# Volume per atom, density, Young's modulus and Poisson's ratio of crystals that contain selenium

The volume per atom, density, Young's modulus and Poisson's ratio shown here for 6 crystals that contain selenium are calculated values. VASP was used, with rev-vdW-DF2 as the method.

```
crystal	structure	volume per atom (Å³)	density (g/cm³)	Young's modulus (GPa)	Poisson's ratio
PbSe	P6_3mc	31.96	7.43	30.2	0.282
MgGa2Se4	R-3m	24.48	4.65	46.6	0.269
SnSe	P6_3mc	29.11	5.64	39.0	0.264
SnSeS	P-3m1	24.63	5.16	49.4	0.251
Sb2Te2Se	Cm	30.78	6.23	52.1	0.245
GeSe	Pnma	23.59	5.34	46.0	0.238
```

The density of PbSe, 7.43 g/cm³, is the highest value in the table. At the other end, 4.65 g/cm³ is obtained for MgGa2Se4. When the crystals are compared by density, those with the higher values are mostly found to have a larger volume per atom too.

An exception is found for GeSe and MgGa2Se4: the density of GeSe is higher (5.34 g/cm³ against 4.65 g/cm³), yet its volume per atom is smaller (23.59 Å³ against 24.48 Å³). For the densities on this page, the mean atomic mass (in u) is divided by the volume per atom (in Å³), and the result is multiplied by 1.6605 to express it in g/cm³.